**Calculated electronic permittivity, birefringence, static permittivity and minimum direct gap of crystals of space group R-3**

Values of electronic permittivity, birefringence, static permittivity and minimum direct gap are given for 18 crystals of space group R-3. They were obtained from PBEsol calculations run in VASP.

```
crystal    electronic relative permittivity  birefringence, extraordinary less ordinary index  static relative permittivity  minimum direct gap (eV)
CdGeO3                                  4.7                                             0.015                         13.32                     1.75
CsAsF6                                  2.1                                             0.013                          5.06                     5.36
ScInF6                                  2.3                                             0.008                          6.67                     5.93
Mg6TeSO12                               3.3                                             0.005                          9.84                     2.98
LaMg2SbO6                               3.8                                             0.002                         15.53                     3.68
LiSbF6                                  2.1                                             0.001                          5.08                     5.01
Li2MoGeO6                               6.2                                            -0.005                         44.90                     2.57
Mg3TeO6                                 3.3                                            -0.019                          8.96                     3.32
Sr2ScTaO6                               4.8                                            -0.022                         46.26                     3.55
Ba2LaSbO6                               4.4                                            -0.029                         23.68                     4.08
Sr2TaBiO6                               5.5                                            -0.040                        121.78                     2.33
LaZn2SbO6                               4.1                                            -0.040                         17.98                     2.76
Ga2O3                                   4.2                                            -0.093                         14.51                     2.89
La2HfPbO6                               5.2                                            -0.128                         37.97                     2.59
BaTiO3                                  5.0                                            -0.151                         17.31                     3.59
CaZnC2O6                                3.1                                            -0.226                          9.63                     4.93
ZnCdC2O6                                3.4                                            -0.255                          9.76                     4.04
ScInBi2O6                               5.7                                            -0.291                         41.82                     2.81
```

Extremes of minimum direct gap: maximum 5.93 eV (ScInF6), minimum 1.75 eV (CdGeO3). Crystals with a higher electronic permittivity tend to have a smaller minimum direct gap.

The trend does not hold for Ba2LaSbO6 relative to Mg6TeSO12: electronic permittivity 4.4 against 3.3, minimum direct gap 4.08 eV against 2.98 eV. The crystal with the higher electronic permittivity thus has the larger minimum direct gap. The 3 crystals that contain fluorine have a mean minimum direct gap of 5.43 eV, the remaining ones 3.19 eV.